## Density and effective hole mass across a set of crystals of space group Cm that contain phosphorus

The following table summarises calculated density and effective hole mass for 16 crystals of space group Cm that contain phosphorus, obtained with PBE in GPAW. Unlike the other columns, the mean atomic mass does not come from the calculations. It is fixed by the formula of each crystal.

\begin{tabular}{lrrr}
\hline
crystal & density (g/cm³) & hole mass (mₑ) & mean atomic mass (u) \\
\hline
YAl3P4 & 2.6 & 1.09 & 36.72 \\
Al3AsP2 & 2.8 & 0.30 & 36.30 \\
YAl3P3N & 2.9 & 0.49 & 34.60 \\
Al2AsP & 3.0 & 0.29 & 39.96 \\
B2PN & 3.2 & 0.49 & 16.65 \\
Al5InAs2P4 & 3.2 & 0.27 & 43.62 \\
YAl3P2N2 & 3.2 & 0.53 & 32.48 \\
Al5InAs3P3 & 3.4 & 0.28 & 47.28 \\
YAl3PN3 & 3.5 & 0.42 & 30.36 \\
Al6SbAs4P & 3.5 & 0.24 & 51.19 \\
Al2InAsP2 & 3.6 & 0.25 & 50.94 \\
Al2GaPN2 & 3.6 & 0.39 & 30.45 \\
Al6Sb2As3P & 3.6 & 0.24 & 55.10 \\
Al2GaAs2P & 3.7 & 0.22 & 50.75 \\
AlIn4AsP4 & 4.4 & 0.14 & 68.51 \\
AlIn2As2P & 4.6 & 0.09 & 72.91 \\
\hline
\end{tabular}

Of the crystals listed, AlIn2As2P has the highest density (4.6 g/cm³), while the lowest density belongs to YAl3P4 (2.6 g/cm³). The density and the effective hole mass broadly move in opposite directions. Where the density is higher, the effective hole mass is usually smaller.

A counterexample is provided by YAl3P2N2, whose density of 3.2 g/cm³ is higher than the 2.8 g/cm³ of Al3AsP2, while its effective hole mass of 0.53 mₑ is larger than that of Al3AsP2, which is 0.30 mₑ. Averaged over the 5 crystals that contain indium, the density is 3.8 g/cm³, compared with 3.2 g/cm³ for the others.